The table lists density and volume per atom for 17 elemental crystals, calculated with PBE in the unnamed plane-wave code.

```json
[
  {"crystal": "Se", "structure": "P4_12_12", "density (g/cm³)": 5.46, "volume per atom (Å³)": 24.02},
  {"crystal": "H", "structure": "Cmcm", "density (g/cm³)": 0.10, "volume per atom (Å³)": 16.05},
  {"crystal": "Pd", "structure": "P6_122", "density (g/cm³)": 9.38, "volume per atom (Å³)": 18.83},
  {"crystal": "Au", "structure": "R-3m", "density (g/cm³)": 18.21, "volume per atom (Å³)": 17.96},
  {"crystal": "Li", "structure": "P6_3/mmc", "density (g/cm³)": 0.57, "volume per atom (Å³)": 20.31},
  {"crystal": "As", "structure": "P4/mbm", "density (g/cm³)": 5.64, "volume per atom (Å³)": 22.07},
  {"crystal": "Sn", "structure": "C2/c", "density (g/cm³)": 6.84, "volume per atom (Å³)": 28.81},
  {"crystal": "Ca", "structure": "Pm-3m", "density (g/cm³)": 1.52, "volume per atom (Å³)": 43.79},
  {"crystal": "Ir", "structure": "I4_1/amd", "density (g/cm³)": 19.69, "volume per atom (Å³)": 16.21},
  {"crystal": "F", "structure": "Pm-3m", "density (g/cm³)": 2.99, "volume per atom (Å³)": 10.56},
  {"crystal": "Ru", "structure": "Pm-3n", "density (g/cm³)": 11.81, "volume per atom (Å³)": 14.21},
  {"crystal": "As", "structure": "hcp", "density (g/cm³)": 6.45, "volume per atom (Å³)": 19.29},
  {"crystal": "Pd", "structure": "C2/c", "density (g/cm³)": 11.00, "volume per atom (Å³)": 16.06},
  {"crystal": "Na", "structure": "Cmce", "density (g/cm³)": 1.01, "volume per atom (Å³)": 37.78},
  {"crystal": "C", "structure": "I4_1/acd", "density (g/cm³)": 3.16, "volume per atom (Å³)": 6.32},
  {"crystal": "Be", "structure": "Pm-3", "density (g/cm³)": 1.72, "volume per atom (Å³)": 8.69},
  {"crystal": "Ca", "structure": "P4/mbm", "density (g/cm³)": 1.33, "volume per atom (Å³)": 49.95}
]
```

The volume per atom and the density show no clear relation in this table. In g/cm³, the density equals 1.6605 times the mean atomic mass in u over the volume per atom in Å³. The density spans from 0.10 g/cm³ for H to 19.69 g/cm³ for Ir. H and Pd (C2/c) have nearly the same volume per atom (16.05 Å³, 16.06 Å³) but clearly different densities (0.10 g/cm³, 11.00 g/cm³).